## Calculated values: maximum atomic spin moment and gap between filled and empty levels of phosphorus-doped crystals

The table lists maximum atomic spin moment and gap between filled and empty levels for 9 phosphorus-doped crystals. All values were calculated with PBEsol in Quantum ESPRESSO.

```json
[
  {"crystal": "Cr2CdSe4", "crystal structure": "spinel", "defect": "P-doped, cell of 28 atoms", "max. spin moment of an atom (μB)": 2.710, "gap between filled and empty levels (eV)": 0.000},
  {"crystal": "Ge2N2O", "crystal structure": "Cmc2_1", "defect": "P-doped, cell of 30 atoms", "max. spin moment of an atom (μB)": 0.357, "gap between filled and empty levels (eV)": 0.785},
  {"crystal": "TiSi3O8", "crystal structure": "Immm", "defect": "P-doped, cell of 36 atoms", "max. spin moment of an atom (μB)": 0.319, "gap between filled and empty levels (eV)": 0.152},
  {"crystal": "CsCuC2", "crystal structure": "P4_2/mmc", "defect": "P-doped, cell of 32 atoms", "max. spin moment of an atom (μB)": 0.186, "gap between filled and empty levels (eV)": 0.000},
  {"crystal": "SnO2", "crystal structure": "I4_1/amd", "defect": "P-doped, cell of 30 atoms", "max. spin moment of an atom (μB)": 0.444, "gap between filled and empty levels (eV)": 0.368},
  {"crystal": "ZrO2", "crystal structure": "I4_1/amd", "defect": "P-doped, cell of 30 atoms", "max. spin moment of an atom (μB)": 0.368, "gap between filled and empty levels (eV)": 0.713},
  {"crystal": "NaCrS2", "crystal structure": "R-3m", "defect": "P-doped, −3% biaxial strain in the (0001) plane, cell of 28 atoms", "max. spin moment of an atom (μB)": 2.601, "gap between filled and empty levels (eV)": 0.000},
  {"crystal": "Zn2CdO3", "crystal structure": "P6_3mc", "defect": "P-doped, cell of 36 atoms", "max. spin moment of an atom (μB)": 0.277, "gap between filled and empty levels (eV)": 0.000},
  {"crystal": "ZnO", "crystal structure": "P4_2/mnm", "defect": "P-doped, cell of 32 atoms", "max. spin moment of an atom (μB)": 0.220, "gap between filled and empty levels (eV)": 0.000}
]
```

In this table, the gap between filled and empty levels does not clearly track the maximum atomic spin moment. The mean maximum atomic spin moment is 0.331 μB for the 6 crystals that contain oxygen and 1.832 μB for the rest. Of these crystals, P-doped Cr2CdSe4 has the largest maximum atomic spin moment, at 2.710 μB. P-doped CsCuC2 has the smallest maximum atomic spin moment, at 0.186 μB.